The table lists density of states near the Fermi level and work function for 8 films with (10-10) faces that contain carbon, calculated at the PBEsol level with VASP.

```
crystal,crystal structure,film,DOS within 0.2 eV of the Fermi level (states/eV per atom),work function (eV)
Ta4Nb2C3(10-10),–,"8 Å, Nb at the surface",0.8,3.3
Ta4V2C3(10-10),–,"8 Å, V at the surface",0.7,3.4
Zr2InC(10-10),P6_3/mmc,8.7 Å,0.7,3.6
Ge3C(10-10),P6_3mc,6.2 Å,0.5,4.6
MgTa6Ga2C3(10-10),–,"8 Å, Mg at the surface",0.6,4.0
Ta3Mo9C4N8(10-10),–,"7 Å, C at the surface",0.5,4.8
HfTa2C3(10-10),P-3m1,11.0 Å,0.3,4.5
SiC(10-10),NiAs type,9.9 Å,0.4,6.1
```

The density of states near the Fermi level of Ta4Nb2C3(10-10), 0.8 states/eV per atom, is the highest density of states near the Fermi level listed, while that of HfTa2C3(10-10), 0.3 states/eV per atom, is the lowest density of states near the Fermi level. A higher density of states near the Fermi level generally goes with a smaller work function across these crystals. Ta3Mo9C4N8(10-10) and HfTa2C3(10-10) go against this tendency: Ta3Mo9C4N8(10-10) has the higher density of states near the Fermi level (0.5 states/eV per atom against 0.3 states/eV per atom), yet its work function is larger (4.8 eV against 4.5 eV).